Calculated volume per atom and formation energy for crystals that contain copper

Values of volume per atom and formation energy were calculated for 12 crystals that contain copper using PET-OMat-S in UPET and are tabulated here.

```json
[
  {"crystal": "Al2Cu2Se3S", "structure": "C2", "volume per atom (Å³)": 21.22, "formation energy (eV/atom)": -0.67},
  {"crystal": "ZrTlCuS3", "structure": "Cmcm", "volume per atom (Å³)": 22.09, "formation energy (eV/atom)": -1.02},
  {"crystal": "Ni3Cu3Ir2", "structure": "P2/m", "volume per atom (Å³)": 12.36, "formation energy (eV/atom)": 0.08},
  {"crystal": "Ba2CuI2Cl4", "structure": "I4/mmm", "volume per atom (Å³)": 35.14, "formation energy (eV/atom)": -1.73},
  {"crystal": "Zn2InCuSe4", "structure": "I-42m", "volume per atom (Å³)": 24.48, "formation energy (eV/atom)": -0.57},
  {"crystal": "ThCu2H2", "structure": "P6/mmm", "volume per atom (Å³)": 12.05, "formation energy (eV/atom)": -0.27},
  {"crystal": "CuSbS2", "structure": "Pnma", "volume per atom (Å³)": 21.22, "formation energy (eV/atom)": -0.25},
  {"crystal": "NiCu2Sn", "structure": "Heusler", "volume per atom (Å³)": 13.90, "formation energy (eV/atom)": 0.03},
  {"crystal": "GaInCuAgSe4", "structure": "I-4", "volume per atom (Å³)": 25.56, "formation energy (eV/atom)": -0.44},
  {"crystal": "MnCuSe2", "structure": "R-3m", "volume per atom (Å³)": 18.14, "formation energy (eV/atom)": -0.25},
  {"crystal": "AlCuPt", "structure": "P3m1", "volume per atom (Å³)": 14.34, "formation energy (eV/atom)": -0.36},
  {"crystal": "CuS", "structure": "Cccm", "volume per atom (Å³)": 18.11, "formation energy (eV/atom)": -0.13}
]
```

Ba2CuI2Cl4 shows the largest volume per atom in the table (35.14 Å³). The smallest volume per atom belongs to ThCu2H2 (12.05 Å³). Ranked by volume per atom, the crystals largely fall in the reverse order in formation energy, but the match is not exact. Compare CuS and ThCu2H2: the volume per atom is 18.11 Å³ for CuS and 12.05 Å³ for ThCu2H2, so CuS has the larger volume per atom. Its formation energy is nevertheless higher, at -0.13 eV/atom against -0.27 eV/atom. Likewise, CuSbS2 has a larger volume per atom than AlCuPt (21.22 Å³ and 14.34 Å³), while its formation energy of -0.25 eV/atom is higher than the -0.36 eV/atom found for AlCuPt.